### Computed band gaps for crystals of space group F-43m that contain oxygen

The values in this table come from WC calculations in FLEUR and cover the band gaps of 9 crystals of space group F-43m that contain oxygen. Before these calculations, we relax all crystal structures with PBEsol. The mean atomic mass in the table follows from the formula and is not a calculated result.

```
crystal,mean atomic mass (u),band gap (eV)
TiCO4,20.6,3.512
MgAl4CdO8,26.6,3.558
TiGeO4,30.7,4.389
KCaZrNbO6,35.9,2.369
MgGa4CdO8,38.8,2.281
MgIn4CdO8,51.7,1.406
ZnIn4CdO8,54.6,1.064
NaHfTiBiO6,55.4,1.279
HfTiSnPbO6,64.8,2.026
```

In general, the band gap falls as the mean atomic mass rises, although not in every case. The tendency does not hold between TiGeO4 and TiCO4: the mean atomic mass is 30.7 u for TiGeO4 and 20.6 u for TiCO4, but the band gap is 4.389 eV for TiGeO4 and 3.512 eV for TiCO4, so TiGeO4 has the larger band gap. TiGeO4 has the largest band gap in the table, at 4.389 eV, and ZnIn4CdO8 the smallest, at 1.064 eV. Replacing one element by the next heavier one in its group lowers the band gap at each step: MgAl4CdO8 3.558 eV, MgGa4CdO8 2.281 eV, MgIn4CdO8 1.406 eV.